Each row is one of 15 films with (100) faces. The columns give the mean nearest-neighbour distance, work function and surface energy. These are calculated values (PBEsol, Quantum ESPRESSO).

```
crystal,crystal structure,film,mean nearest-neighbour distance (Å),work function (eV),surface energy (J/m²)
SrNiCuAs2(100),I-4m2,8.3 Å,2.48,3.8,1.0
TlFeNiS2(100),I-4m2,5.5 Å,2.28,4.4,0.7
B3Sb2As(100),Imm2,5.4 Å,2.10,5.2,1.4
Sr4Sb2O(100),I4/mmm,12.3 Å,2.81,3.0,0.8
Al2Fe3Si3(100),P-1,8.4 Å,2.30,4.5,2.8
SrPd2Ge2(100),I4/mmm,6.5 Å,2.61,3.7,1.0
ZnGa4Ni(100),C2/m,13.3 Å,2.41,4.3,0.9
Cu5Pt(100),C2/m,20.9 Å,2.50,4.7,1.9
TiNbO4(100),Cmmm,9.9 Å,1.92,4.8,1.0
TaWO4(100),Cmmm,3.5 Å,1.95,6.1,1.4
Zr4ZnPt(100),C2/m,16.3 Å,2.83,4.2,2.2
Nb2C(100),Pnma,10.9 Å,2.14,3.4,3.4
ZrNb3(100),Cmmm,11.5 Å,2.75,3.6,2.2
TiCd(100),P4/nmm,8.6 Å,2.76,3.9,1.4
CaMnSn(100),P4/nmm,4.4 Å,2.77,3.2,1.0
```

The surface energy does not tell you much about the work function here. We see no clear trend. Split the table into two groups. The 3 crystals that contain nickel have a mean surface energy of 0.9 J/m². The rest have a mean of 1.7 J/m².